### Volume per atom and density calculated for crystals of space group P-3m1

For 13 crystals of space group P-3m1, the volume per atom and density are given in the following table. The values were obtained from calculations with PBE in the unnamed plane-wave code. The column of mean atomic mass was not produced by the calculations. It is simply worked out from the formula.

| crystal | volume per atom (Å³) | density (g/cm³) | mean atomic mass (u) |
|---|---|---|---|
| NaH | 14.22 | 1.40 | 12.00 |
| Al2H3 | 8.86 | 2.14 | 11.40 |
| Al6N | 14.35 | 2.91 | 25.13 |
| SiTe | 36.11 | 3.58 | 77.84 |
| CoSi2 | 16.10 | 3.96 | 38.37 |
| Ge3P2 | 19.41 | 4.79 | 55.97 |
| Sr2TlO2 | 27.19 | 5.03 | 82.32 |
| AlGa5N6 | 9.50 | 6.70 | 38.30 |
| NbMo3Te8 | 28.08 | 6.91 | 116.80 |
| Nb5N | 16.23 | 8.16 | 79.76 |
| Hf2WS2 | 23.05 | 8.72 | 120.99 |
| PtMo2Te2 | 22.29 | 9.57 | 128.44 |
| Pd4Pt | 17.36 | 11.87 | 124.15 |

- For SiTe, the volume per atom is largest in the table, at 36.11 Å³. For Al2H3, it is smallest, at 8.86 Å³.
- As a rule, crystals with a larger volume per atom are seen to have a higher mean atomic mass as well, although there are exceptions.
- The trend does not hold everywhere. Compared with Pd4Pt, SiTe has a larger volume per atom (36.11 Å³ against 17.36 Å³), but its mean atomic mass is lower (77.84 u against 124.15 u).
- For the 3 crystals that contain tellurium, the volume per atom averages 28.83 Å³. The remaining crystals average 16.63 Å³.

Measured volumes are usually slightly smaller than those from PBE, which means that the calculated densities are slightly too low.